Crystals of space group P2 that contain nitrogen and their calculated lattice parameter b, lattice parameter a and band gap

The table lists the lattice parameter b, lattice parameter a and band gap of 7 crystals of space group P2 that contain nitrogen, all calculated with PBEsol in VASP. With PBEsol, calculated band gaps tend to come out smaller than the measured values.

```
crystal	b (Å)	a (Å)	band gap (eV)
Hf2N2O	5.40	5.7225	2.0
Sc5AlIn2N8	6.31	5.4908	1.3
Hf2Ti2CN	6.10	5.4777	0.0
Sc6AlInN8	6.31	5.4371	0.6
HfTiTaNbN4	6.18	5.3308	0.0
AlGa2InP2N2	5.04	5.0841	0.0
Ta3Mo3C4N2	5.07	4.0804	0.0
```

The largest lattice parameter a belongs to Hf2N2O, at 5.7225 Å, and the smallest lattice parameter a to Ta3Mo3C4N2, at 4.0804 Å. A larger lattice parameter a usually comes with a larger band gap here, with some exceptions. Hf2Ti2CN breaks this: its lattice parameter a is larger than that of Sc6AlInN8, 5.4777 Å against 5.4371 Å, yet its band gap is smaller, 0.0 eV against 0.6 eV. The lattice parameter a barely separates Sc5AlIn2N8 (5.4908 Å) from Hf2Ti2CN (5.4777 Å). The band gap does: 1.3 eV against 0.0 eV.